The following table reports the change in volume per atom, density of states near the Fermi level and distance to the site's neighbours of 14 point defects in crystals that contain sulfur. All values were computed at the rev-vdW-DF2 level with VASP 6.6.1.

```
crystal    crystal structure                      defect  change in volume (%)  DOS within 0.4 eV of the Fermi level (states/eV per atom)  mean distance to neighbours (Å)
TiMoSe2S2               P3m1  Sb-doped, cell of 24 atoms                   1.0                                                      0.349                             2.98
HfTaTe2S2               P3m1                      25% Br                  -2.0                                                      0.480                             2.74
NbVSe2S2                P3m1  Br-doped, cell of 24 atoms                   1.4                                                      0.647                             2.73
TaMoSe2S2              P-6m2  Bi-doped, cell of 24 atoms                   4.4                                                      0.294                             2.70
Pt5Se7S3                P3m1                    4.76% Br                   1.1                                                      0.302                             2.68
Nb2WMoS8                Pmm2                      25% Bi                   4.1                                                      0.430                             2.67
PtWTeS3                 P3m1  Ta-doped, cell of 24 atoms                   0.4                                                      0.554                             2.62
TaSnSeS3                  Pm  Ga-doped, cell of 24 atoms                  -1.8                                                      0.296                             2.58
W2Te3S                    Pm                    12.5% Sb                   2.7                                                      0.378                             2.58
FeS                   P4/nmm                    12.5% Sb                   6.2                                                      0.734                             2.51
Pt2Se3S                   Pm  Rh-doped, cell of 24 atoms                  -1.1                                                      0.215                             2.46
NbWTe2S2               P-6m2                       25% P                  -1.3                                                      0.679                             2.45
TiMoS4                   R3m   P-doped, cell of 24 atoms                  -1.2                                                      0.255                             2.42
VWSe2S2                 P3m1                       25% P                   0.3                                                      0.361                             2.32
```

No clear relation between the density of states near the Fermi level and the change in volume per atom is apparent in these data. The density of states near the Fermi level is highest for FeS with 12.5% Sb (0.734 states/eV per atom) and lowest for Rh-doped Pt2Se3S (0.215 states/eV per atom). For the 3 crystals that contain niobium, the mean density of states near the Fermi level amounts to 0.585 states/eV per atom. The remaining crystals average 0.383 states/eV per atom.